This table collects calculated values for 15 crystals that contain lithium. The properties shown are Poisson's ratio, shear modulus and band gap, and every value comes from PBEsol calculations in VASP 6.6.1. Band gaps calculated with PBEsol are usually smaller than measured ones.

| crystal | Poisson's ratio | shear modulus (GPa) | band gap (eV) |
|---|---|---|---|
| Li4Al3GaC4 (P-43m) | 0.12 | 134.9 | 1.0 |
| Li5HfAs2N (P4/mmm) | 0.21 | 50.5 | 0.0 |
| BaCaLi2H6 (Fm-3m) | 0.11 | 49.1 | 1.7 |
| Li4Mg4AsP3 (P-43m) | 0.19 | 41.8 | 1.2 |
| LiPd (WC type) | 0.32 | 38.7 | 0.0 |
| Li2GaPd (F-43m) | 0.32 | 31.6 | 0.0 |
| LiYSe2 (R-3m) | 0.24 | 28.2 | 1.3 |
| Li2S (P6_3/mmc) | 0.25 | 24.9 | 2.9 |
| LiAuGe (P6_3/mmc) | 0.36 | 23.7 | 0.0 |
| Li2InAg (Heusler) | 0.30 | 20.8 | 0.0 |
| Li2MgAg3 (P-3m1) | 0.36 | 17.4 | 0.0 |
| Li2CdSnS4 (I-42m) | 0.33 | 15.9 | 1.9 |
| Li3Hg (Fm-3m) | 0.34 | 10.5 | 0.0 |
| Ba3Li (Fm-3m) | 0.26 | 3.5 | 0.0 |
| K3Li (Fm-3m) | 0.35 | 1.6 | 0.0 |

In this table, a higher Poisson's ratio mostly comes with a lower shear modulus. We should read this as a tendency, since not every pair of crystals follows it. One exception is given by LiAuGe and Ba3Li, with values of Poisson's ratio of 0.36 and 0.26 and values of shear modulus of 23.7 GPa and 3.5 GPa. Here the crystal with the higher Poisson's ratio, LiAuGe, has the higher shear modulus. We find another exception in LiPd and Li2S. Although the Poisson's ratio is higher for LiPd (0.32) than for Li2S (0.25), the shear modulus of LiPd, 38.7 GPa, is higher than that of Li2S, which is 24.9 GPa.